**Results for crystals of two elements: Fermi velocity and formation energy**

For 8 crystals of two elements I computed the Fermi velocity and formation energy with r2SCAN in the unnamed code. The table gives the results.

| crystal | structure | mean Fermi velocity (×10⁵ m/s) | formation energy (eV/atom) |
|---|---|---|---|
| TiN | rock salt | 7.3 | −1.951 |
| ZrC | NiAs type | 6.7 | −0.866 |
| ZrAu | P4/nmm | 4.9 | −0.608 |
| TaPd | P4/nmm | 4.8 | −0.376 |
| ThNi2 | P6/mmm | 3.0 | −0.370 |
| LiIn2 | CdI2 type | 10.1 | −0.193 |
| VMo3 | Fm-3m | 6.6 | −0.108 |
| CdSi2 | CdI2 type | 11.7 | 0.303 |

The Fermi velocity ranges from 3.0 ×10⁵ m/s for ThNi2 to 11.7 ×10⁵ m/s for CdSi2. Knowing the Fermi velocity of a crystal here says little about its formation energy.